Table of minimum direct gap and density for crystals of three elements

The table lists the minimum direct gap and density of 7 crystals of three elements, calculated with PBEsol in GPAW.

| crystal | minimum direct gap (eV) | density (g/cm³) |
|---|---|---|
| NaAsF4 (Cmcm) | 4.54 | 2.47 |
| Sc2Ti2O7 (C2/m) | 3.81 | 3.46 |
| SrTiO3 (R-3) | 3.71 | 4.66 |
| HfTiO4 (Pnc2) | 3.17 | 7.15 |
| CsLuS2 (P6_3/mmc) | 2.69 | 5.78 |
| K2SnBr6 (Fm-3m) | 1.04 | 3.86 |
| Rb5PI2 (P4/mmm) | 0.77 | 2.43 |

The density is highest for HfTiO4, with 7.15 g/cm³, and lowest for Rb5PI2, with 2.43 g/cm³. Across the table, the density and the minimum direct gap vary without a recognizable connection. A close match in density between NaAsF4 (2.47 g/cm³) and Rb5PI2 (2.43 g/cm³) does not extend to the minimum direct gap, which is 4.54 eV and 0.77 eV respectively. A mean density of 5.09 g/cm³ applies to the 3 crystals that contain oxygen, while the rest average 3.64 g/cm³.